Crystals that contain molybdenum: volume per atom and formation energy

Below are PET-OMat-S values of volume per atom and formation energy for 15 crystals that contain molybdenum, obtained with UPET.

\begin{tabular}{lrr}
\hline
crystal & volume per atom (Å³) & formation energy (eV/atom) \\
\hline
ZrTiMo2N4 (Pmm2) & 10.5 & -0.985 \\
ZrTi2MoC4 (C2/m) & 10.9 & -0.662 \\
Mo8N5 (P-4m2) & 11.6 & -0.296 \\
Co2ReMoP2 (Pmn2\_1) & 12.0 & -0.498 \\
Ni2Mo (P6\_3/mmc) & 12.2 & -0.020 \\
Hf2Mo2N3 (R3m) & 12.3 & -0.614 \\
TiMoN (Cmmm) & 12.3 & -0.844 \\
TiMoSi4 (F222) & 13.8 & -0.526 \\
Mo3Si (Fm-3m) & 14.9 & -0.049 \\
PdPt3Mo2 (Pmm2) & 15.3 & -0.324 \\
RuMo3 (P2\_1/m) & 15.5 & 0.224 \\
W2Mo (C2/m) & 16.0 & -0.007 \\
WMo3 (P2\_1/m) & 16.2 & 0.349 \\
ZrVMo2 (P2/m) & 16.6 & 0.074 \\
VMoSi (half-Heusler) & 17.0 & 0.429 \\
\hline
\end{tabular}

Extremes of volume per atom: VMoSi at 17.0 Å³ and ZrTiMo2N4 at 10.5 Å³. Where the formation energy is higher, the volume per atom is usually larger too. An exception is Mo8N5: its formation energy is higher than that of Hf2Mo2N3 (-0.296 eV/atom against -0.614 eV/atom), yet its volume per atom is smaller (11.6 Å³ against 12.3 Å³). Crystals that contain nitrogen (4 in total) average 11.7 Å³ in volume per atom, the others 14.6 Å³.